Calculations with PBEsol+DMFT in w2dynamics were carried out for 19 crystals with the Heusler structure. The table lists the resulting maximum instantaneous d-shell moment and maximum lasting d-shell moment. The structures were not relaxed in these runs. They had been relaxed earlier with PBEsol. The DMFT results are for the paramagnetic state at 600 K. The mean atomic mass column was taken from the formula, not from the calculations.

| crystal | mean atomic mass (u) | max. instantaneous moment of a d shell (μB) | max. lasting moment of a d shell (μB) |
|---|---|---|---|
| MnAu2Sn | 142 | 3.876 | 3.8 |
| HfAlPd2 | 105 | 0.784 | 0.0 |
| MnInPd2 | 96 | 4.054 | 4.0 |
| MnCo2Pb | 95 | 3.738 | 3.6 |
| Co2ReSi | 83 | 1.431 | 0.4 |
| MnCo2Sn | 73 | 3.670 | 3.5 |
| TiCo2Sn | 71 | 1.592 | 0.5 |
| AlFe2Sn | 64 | 1.685 | 0.4 |
| MnCo2Ge | 61 | 3.553 | 3.4 |
| CrCo2Ge | 61 | 3.224 | 2.8 |
| MnFe2Ge | 60 | 3.087 | 2.8 |
| ZnFeCo2 | 60 | 2.677 | 2.4 |
| VGaCo2 | 60 | 1.825 | 0.6 |
| FeCo2Si | 50 | 2.694 | 2.5 |
| MnCo2Si | 50 | 3.479 | 3.3 |
| MnAlCo2 | 50 | 3.422 | 3.2 |
| MnFe2Si | 49 | 3.012 | 2.7 |
| MgCo2Si | 43 | 1.307 | 0.2 |
| LiCo2Si | 38 | 1.332 | 0.1 |

In most cases, the crystals with the larger maximum lasting d-shell moment also showed the larger maximum instantaneous d-shell moment. Against the tendency, TiCo2Sn shows a larger maximum lasting d-shell moment than AlFe2Sn (0.5 μB vs. 0.4 μB), while its maximum instantaneous d-shell moment is smaller (1.592 μB vs. 1.685 μB). The maximum lasting d-shell moment increased at every step down the group: MnCo2Si 3.3 μB, MnCo2Ge 3.4 μB, MnCo2Sn 3.5 μB, MnCo2Pb 3.6 μB.